For 8 crystals of space group P6_3/mmc, the table gives the maximum zone-centre phonon frequency without LO shift and minimum direct gap. These values come from calculations with PBEsol, carried out in VASP 6.6.1. The column for mean atomic mass is determined by the formula alone, not by the calculations.

| crystal | mean atomic mass (u) | max. phonon at Γ, no LO shift (cm⁻¹) | minimum direct gap (eV) |
|---|---|---|---|
| NaBeBi | 80 | 488.10 | 0.7 |
| BaLiSb | 89 | 333.94 | 0.8 |
| LiBC | 10 | 1181.29 | 1.3 |
| NaGaO2 | 31 | 649.86 | 1.4 |
| LiTaS2 | 63 | 467.38 | 1.7 |
| BaO | 77 | 253.14 | 2.2 |
| CsYO2 | 63 | 505.77 | 3.0 |
| KMgBO3 | 20 | 1183.49 | 4.1 |

The maximum zone-centre phonon frequency without LO shift and the mean atomic mass tend to run against each other. Where the maximum zone-centre phonon frequency without LO shift is higher, the mean atomic mass is mostly lower. One exception is NaBeBi compared with LiTaS2. Although the maximum zone-centre phonon frequency without LO shift of NaBeBi is higher, at 488.10 cm⁻¹ against 467.38 cm⁻¹, its mean atomic mass of 80 u is higher than the 63 u of LiTaS2. No crystal in the table exceeds KMgBO3 in maximum zone-centre phonon frequency without LO shift, which reaches 1183.49 cm⁻¹ there, and none falls below BaO, at 253.14 cm⁻¹.